### Computed values: ionisation energy, electron affinity and band gap of films that contain boron

The table lists the ionisation energy, electron affinity and band gap of 15 films that contain boron. All values were calculated with LDA in GPAW. The crystal structures were relaxed beforehand with r2SCAN.

| crystal | crystal structure | film | ionisation energy (eV) | electron affinity (eV) | band gap (eV) |
|---|---|---|---|---|---|
| TlBS3(010) | P2_1/c | 17.6 Å | 4.8 | 3.1 | 1.643 |
| Ga2BSbAs2(11-20) | P3m1 | 9.7 Å | 5.0 | 4.5 | 0.584 |
| AlB3P2N2(010) | Cm | 7.6 Å | 5.1 | 4.3 | 0.754 |
| BP(10-10) | wurtzite | 13.8 Å | 5.1 | 4.7 | 0.440 |
| AlGa2B3N6(010) | Cm | 4.3 Å | 5.2 | 4.6 | 0.577 |
| Al2GaB3N6(10-10) | P31m | 12.8 Å | 5.3 | 2.7 | 2.575 |
| BPS4(100) | I-4 | 10.6 Å | 5.3 | 3.2 | 2.079 |
| AlBN2(11-20) | P3m1 | 10.0 Å | 5.3 | 2.7 | 2.677 |
| GaBN2(11-20) | P3m1 | 4.3 Å | 5.5 | 4.1 | 1.408 |
| BAs(110) | zinc blende | 6.8 Å | 5.5 | 5.1 | 0.411 |
| GaBP2(11-20) | R3m | 7.1 Å | 5.6 | 4.8 | 0.744 |
| Zn2AgBO4(100) | I-42m | 9.5 Å | 6.7 | 6.0 | 0.657 |
| ZrBN2Cl(100) | I-4m2 | 7.8 Å | 6.7 | 4.4 | 2.293 |
| LiBO2(010) | P2_1/c | 10.9 Å | 6.7 | 1.4 | 5.292 |
| BSbO4(100) | I-4 | 9.6 Å | 6.8 | 4.3 | 2.479 |

- For LiBO2(010), the band gap is 5.292 eV. No other crystal here reaches that. At the other end stands BAs(110), with 0.411 eV.
- The electron affinity tends to fall as the band gap rises. It is mostly smaller where the band gap is larger.
- Check Zn2AgBO4(100) and BP(10-10) for yourself. Zn2AgBO4(100) has the larger band gap (0.657 eV, against 0.440 eV for BP(10-10)), yet its electron affinity (6.0 eV) is larger than that of BP(10-10) (4.7 eV).
- The crystals that contain oxygen number 3. They have a mean band gap of 2.809 eV. For the rest it is 1.349 eV.